Listed here are the substitution energy and change in volume per atom of 14 point defects in crystals that contain zinc. Each value was computed with PET-OMAD-S in UPET 0.3.1.

| crystal | crystal structure | defect | substitution energy (eV) | change in volume (%) |
|---|---|---|---|---|
| CaZn2Sb2 | P-3m1 | Ag-doped, cell of 30 atoms | 3.090 | −1.627 |
| ZnGeSeC | R3m | Cl-doped, cell of 28 atoms | −0.705 | −0.237 |
| Zn2Al5 | C2/m | Ga-doped, +1.5% biaxial strain in the (001) plane, cell of 35 atoms | −0.064 | 0.165 |
| Zn3P2 | Ia-3 | S-doped, cell of 40 atoms | −0.776 | 0.366 |
| ZnAl4Pd | I222 | Ga-doped, −1.2% biaxial strain in the (100) plane, cell of 24 atoms | 0.070 | 0.404 |
| Zn2TeSe | P3m1 | Ag-doped, cell of 36 atoms | 1.084 | 0.508 |
| ZnCdTe2 | P3m1 | In-doped, cell of 36 atoms | 0.421 | 0.603 |
| Ta6ZnNi | Pm-3 | Cd-doped, cell of 32 atoms | 0.821 | 0.923 |
| ZnCdSe2 | P-4m2 | Mg-doped, cell of 32 atoms | −1.101 | 0.969 |
| ZnHg2Te3 | Imm2 | Cd-doped, cell of 30 atoms | 0.042 | 1.340 |
| ZnGeAs2 | I-42d | Sn-doped, cell of 32 atoms | 0.012 | 1.419 |
| Mg3Zn5O8 | P3m1 | Y-doped, cell of 48 atoms | −0.765 | 1.854 |
| Zn3Al2Pt3 | Pm | Sn-doped, cell of 32 atoms | 1.648 | 1.904 |
| LiZnN | half-Heusler | Cd-doped, cell of 48 atoms | 3.610 | 3.563 |

The change in volume per atom does not follow the substitution energy in any clear way. The change in volume per atom ranges from −1.627 % for Ag-doped CaZn2Sb2 to 3.563 % for Cd-doped LiZnN.